# Computed ionisation energy and band gap across films with (11-20) faces

Set: 9 films with (11-20) faces. Quantities: ionisation energy and band gap. Source: HSE03 calculations in VASP. Geometry relaxation was done separately, using PBEsol.

```
crystal           crystal structure    film  ionisation energy (eV)  band gap (eV)
Ge2SnSe2S(11-20)               P3m1   7.9 Å                     5.0           1.13
LiScS2(11-20)                 P-6m2  17.4 Å                     5.5           2.02
AlInP2(11-20)                   R3m   6.0 Å                     5.8           1.04
Al2AsP(11-20)                   R3m   5.9 Å                     5.8           0.75
Al4GaP5(11-20)                  R3m   5.8 Å                     5.9           0.88
CdHgSeS(11-20)                  R3m   8.5 Å                     6.1           1.70
LiAlS2(11-20)                  P3m1   7.5 Å                     6.7           3.51
Mg2BrCl3(11-20)               P-6m2   6.5 Å                     7.4           4.08
AgHF2(11-20)                   R-3m   3.7 Å                     7.6           4.13
```

In most cases, where the ionisation energy is higher, the band gap is larger. Compare Al4GaP5(11-20) and LiScS2(11-20). Al4GaP5(11-20) has the higher ionisation energy, 5.9 eV against 5.5 eV. Its band gap, 0.88 eV, is still smaller than the 2.02 eV of LiScS2(11-20).